Crystals of space group Cmce: band gaps

The band gaps of 6 crystals of space group Cmce were calculated with GPAW at the LDA level and are collected in the table. All structures were relaxed with rev-vdW-DF2 before these calculations. The mean atomic mass follows from the formula alone and needs no calculation.

```
crystal	mean atomic mass (u)	band gap (eV)
PbBr2	122.3	2.233
PbI2	153.7	2.084
PbO	111.6	1.603
SnO	67.4	1.256
SnS	75.4	0.578
CuO	39.8	0.000
```

The band gap generally follows the mean atomic mass: where one is higher, the other is usually larger. One exception is PbI2, whose mean atomic mass of 153.7 u is higher than the 122.3 u of PbBr2, whilst its band gap, 2.084 eV, is smaller than 2.233 eV. Of these crystals, PbBr2 has the largest band gap, at 2.233 eV, whilst CuO has the smallest band gap, at 0.000 eV. Splitting the table, the 3 crystals that contain lead give a mean band gap of 1.973 eV, the remainder 0.611 eV.